We collect here the maximum shift of a host atom and defect formation energy of 9 boron interstitials in crystals that contain boron. Each value was computed with PBEsol using Quantum ESPRESSO 7.5.

| crystal | crystal structure | defect | max. shift of a host atom (Å) | defect formation energy (eV) |
|---|---|---|---|---|
| MnB2 | P6/mmm | B interstitial, cell of 25 atoms | 0.4 | 4.005 |
| LaBN2 | P-1 | B interstitial, cell of 25 atoms | 0.3 | 3.470 |
| GaBP2 | P3m1 | B interstitial, cell of 37 atoms | 0.9 | 2.789 |
| B5As2P3 | R3m | B interstitial, cell of 41 atoms | 0.8 | 4.864 |
| Ni2B | I4/mcm | B interstitial, cell of 25 atoms | 0.4 | 3.169 |
| Al5BN6 | R3 | B interstitial, cell of 49 atoms | 0.8 | 4.776 |
| WB2 | P6_3/mmc | B interstitial, cell of 49 atoms | 0.1 | 3.054 |
| RuB2 | Pmmn | B interstitial, cell of 25 atoms | 0.1 | 2.822 |
| CaB6 | Pm-3m | B interstitial, cell of 57 atoms | 0.8 | 3.293 |

No systematic trend links the maximum shift of a host atom to the defect formation energy in this set. Across the table, the defect formation energy is highest for the B interstitial in B5As2P3 and lowest for the B interstitial in GaBP2. The two values are 4.864 eV and 2.789 eV. All defects considered here carry no charge. Atoms are exchanged with the pure elements in computing their energies.